The 7 crystals of space group P-3m1 in the table below were treated with PBEsol in VASP 6.6.1, and their calculated mean nearest-neighbour distance, formation energy and density are listed.

| crystal | mean nearest-neighbour distance (Å) | formation energy (eV/atom) | density (g/cm³) |
|---|---|---|---|
| Ti2CrN3 | 2.07 | -1.49 | 5.844 |
| Sr3Sc2HfO9 | 2.20 | -3.07 | 5.451 |
| Al2Ni9Ge | 2.48 | -0.41 | 8.299 |
| AgPdSn2 | 2.74 | -0.29 | 8.932 |
| ZnSn5O6 | 2.42 | -0.94 | 7.108 |
| Ni2IrSi6 | 2.35 | -0.49 | 6.390 |
| NiPd | 2.50 | 0.09 | 10.767 |

The largest mean nearest-neighbour distance in the table is that of AgPdSn2 (2.74 Å), and the smallest is that of Ti2CrN3 (2.07 Å). The mean nearest-neighbour distance and the density broadly increase together across the table. The comparison of Sr3Sc2HfO9 with Ti2CrN3 runs counter to this trend. Although Sr3Sc2HfO9 has the larger mean nearest-neighbour distance of the two (2.20 Å against 2.07 Å), its density is lower (5.451 g/cm³ against 5.844 g/cm³). Although their mean nearest-neighbour distances are nearly equal, at 2.48 Å for Al2Ni9Ge and 2.50 Å for NiPd, the two crystals differ markedly in density: 8.299 g/cm³ against 10.767 g/cm³.